For 11 crystals that contain iron, we calculated the net spin moment per atom and density of states near the Fermi level with PBEsol, using GPAW. The results are collected in the table below.

```
crystal              net moment per atom (μB)  DOS within 0.2 eV of the Fermi level (states/eV per atom)
MgFe2O3 (I4/mmm)                         1.33                                                      0.345
FeHSe2 (Pnnm)                            0.21                                                      0.444
MnFe3B2 (Fmm2)                           0.89                                                      0.991
MnFeCo2 (Imm2)                           2.13                                                      1.008
HfTiFe4 (F-43m)                          0.94                                                      1.015
FeCo3Ni (Cm)                             1.59                                                      1.016
Fe3W (Cu3Au type)                        0.46                                                      1.059
CrFe3 (R-3m)                             1.36                                                      1.125
Fe3Co5 (P3m1)                            1.09                                                      1.244
NbFe2 (cubic Laves)                      0.54                                                      1.362
Mn2FeNi3 (P4mm)                          0.87                                                      1.409
```

Sorting the crystals by density of states near the Fermi level does not bring any clear order into their net spin moments per atom. Among these crystals, Mn2FeNi3 has the highest density of states near the Fermi level, 1.409 states/eV per atom, and MgFe2O3 the lowest, 0.345 states/eV per atom.